Listed below are 13 films with (101) faces that contain oxygen and their band gap, ionisation energy and electron affinity, each computed in Quantum ESPRESSO with PBEsol.

```
crystal           crystal structure                    film  band gap (eV)  ionisation energy (eV)  electron affinity (eV)
SnO2(101)                    rutile                  10.7 Å           0.76                    7.32                   6.555
ZrSiO4(101)                  I4_1/a                  12.9 Å           3.63                    5.89                   2.261
Li4WO4(101)                    I4/m                   5.8 Å           1.36                    3.63                   2.274
GeO2(101)                         –   7 Å, O at the surface           2.26                    7.32                   5.059
Ge3Se2O4(101)                     –  7 Å, Se at the surface           0.66                    5.28                   4.623
ZrGeO4(101)                  I4_1/a                   8.8 Å           3.35                    6.17                   2.821
Ba3In2O6(101)                I4/mmm                  12.4 Å           1.04                    4.51                   3.468
Sc2BiSeBrO3(101)                  –  7 Å, Se at the surface           2.58                    6.28                   3.706
TiO2(101)                  P4_2/mnm                   5.0 Å           2.53                    6.98                   4.444
HfO2(101)                  P4_2/nmc                  11.7 Å           4.24                    6.82                   2.576
Hf2N2O(101)                  I4/mmm                  11.2 Å           2.36                    5.05                   2.688
ZrO2(101)                  P4_2/nmc                   8.8 Å           3.65                    6.82                   3.169
BeO(101)                   P4_2/mnm                  11.6 Å           5.59                    7.25                   1.655
```

In general, the electron affinity is smaller where the band gap is larger. Compare Sc2BiSeBrO3(101) and Li4WO4(101): the band gap is larger for Sc2BiSeBrO3(101) (2.58 eV against 1.36 eV), whereas the electron affinity of Sc2BiSeBrO3(101) is larger (3.706 eV against 2.274 eV). This does not follow the tendency.